## Films that contain oxygen, computed band gap and mean nearest-neighbour distance

The table below lists the band gap and mean nearest-neighbour distance of 13 films that contain oxygen, calculated with r2SCAN in VASP 6.6.1.

| crystal | crystal structure | film | band gap (eV) | mean nearest-neighbour distance (Å) |
|---|---|---|---|---|
| Y2O3(0001) | P-3m1 | 17.4 Å | 4.83 | 2.27 |
| TiO2(001) | Pnma | 13.6 Å | 3.02 | 1.84 |
| ScInO3(11-20) | P3m1 | 6.7 Å | 2.43 | 2.05 |
| Hf2N2O(100) | C2/m | 11.1 Å | 2.24 | 2.07 |
| NbCrO4(100) | I-4m2 | 3.9 Å | 1.69 | 1.88 |
| SiGeO4(001) | P-42_1m | 16.8 Å | 1.62 | 1.79 |
| MoO2(111) | – | 8 Å, O at the surface | 1.09 | 2.11 |
| NaCO2(001) | P2_1/c | 15.6 Å | 0.00 | 1.52 |
| SbO2(110) | C2/c | 10.1 Å | 0.00 | 1.97 |
| IrWO4(010) | Cmmm | 13.4 Å | 0.00 | 1.96 |
| TaWO4(010) | Cmmm | 14.1 Å | 0.00 | 1.97 |
| MgZn2CdO4(010) | Amm2 | 4.0 Å | 0.00 | 1.94 |
| Sr2CuO4(001) | I4/mmm | 6.1 Å | 0.00 | 2.11 |

No clear relation between the mean nearest-neighbour distance and the band gap is apparent in this table.